This table gathers calculated values of volume per atom and shear modulus for 11 crystals that contain phosphorus. The calculations used GFN1-xTB and were run in tblite.

```
crystal       structure  volume per atom (Å³)  shear modulus (GPa)
Al7As2P3N2         Imm2                 18.47                   32
Al6GaBP8          F-43m                 20.37                   37
Al4GaP5            Imm2                 21.63                   38
Al2GaAsP2            Cm                 21.84                   35
Al6SbAsP4            Pm                 21.90                   31
Al6SbAs3P2         P31m                 21.93                   30
Al2GaAs2P            P1                 22.04                   31
Al3Ga3As4P2          P1                 22.38                   32
Al2Ga2SbAsP2        P-4                 23.05                   31
Al2Ga2SbAs2P       Ama2                 23.47                   26
Ga2In3P5            R3m                 24.61                   30
```

The shear modulus is highest for Al4GaP5 (38 GPa) and lowest for Al2Ga2SbAs2P (26 GPa). As a general tendency, the shear modulus is lower in crystals whose volume per atom is larger. The trend does not hold for Al3Ga3As4P2 and Al6SbAsP4. Although Al3Ga3As4P2 has the larger volume per atom (22.38 Å³ versus 21.90 Å³), its shear modulus of 32 GPa is higher than the 31 GPa of Al6SbAsP4. For the 4 crystals that contain antimony, the shear modulus averages 30 GPa. The other crystals average 34 GPa.